Table of ionisation energy and net spin moment per atom for films that contain oxygen

For 9 films that contain oxygen, the ionisation energy and net spin moment per atom given below were calculated with HSE06 using the unnamed plane-wave code.

```
crystal         crystal structure    film  ionisation energy (eV)  net moment per atom (μB)
Co2As2O7(110)                C2/m   5.0 Å                    7.88                     0.545
NiWO4(010)                   P2/c  16.9 Å                    9.11                     0.333
CoAs2O6(11-20)              P-31m   7.2 Å                    8.39                     0.333
Mg4VO5(001)                  I4/m   8.5 Å                    2.84                     0.300
SrCoGe2O6(001)               C2/c  10.5 Å                    6.22                     0.300
Nb2Cu3O8(001)                 P-1  11.5 Å                    8.67                     0.231
MgVO3(010)                   Cmcm  10.1 Å                    6.66                     0.200
CuWO4(001)                   P2/c   5.0 Å                    8.66                     0.167
Ba2CuP2O8(001)               C2/m  13.2 Å                    6.66                     0.077
```

Mg4VO5(001) has the lowest ionisation energy (2.84 eV), and NiWO4(010) the highest (9.11 eV). Here net spin moment per atom gives no clear indication of ionisation energy.